### Shear modulus, maximum zone-centre phonon frequency without LO shift and bulk modulus of crystals that contain molybdenum

The table below gathers 13 crystals that contain molybdenum and gives their shear modulus, maximum zone-centre phonon frequency without LO shift and bulk modulus, all calculated with PBEsol in the unnamed plane-wave code.

```
crystal    structure  shear modulus (GPa)  max. phonon at Γ, no LO shift (cm⁻¹)  bulk modulus (GPa)
Nb2Mo2CN3       P3m1                  235                                   698                 351
TiMoN2          Pnnm                  215                                   647                 336
HfMoCN          P3m1                  178                                   717                 298
Ta2Mo2CN       I-4m2                  158                                   684                 283
TaWMoC2          R3m                  143                                   666                 313
TaVMoP3          P-6                  135                                   403                 212
Mo6C5           C2/m                  128                                   768                 221
TaWMo4          Cmmm                  125                                   278                 278
TaWMoAs3          R3                  113                                   278                 201
HfMoSi         P-62m                   95                                   415                 196
MoGeO2          R-3m                   83                                   599                 160
AlCuWMo        F-43m                   45                                   297                 209
AlCu2Mo        F-43m                   37                                   312                 162
```

Broadly speaking, a higher bulk modulus goes hand in hand with a higher shear modulus in this table. The trend does not always hold. TaWMo4 has a higher bulk modulus than TaVMoP3 (278 GPa against 212 GPa), yet its shear modulus is lower: 125 GPa compared with 135 GPa. Likewise, the bulk modulus of AlCuWMo is higher than that of HfMoSi, 209 GPa against 196 GPa, and still its shear modulus is lower, with 45 GPa for AlCuWMo compared with 95 GPa for HfMoSi.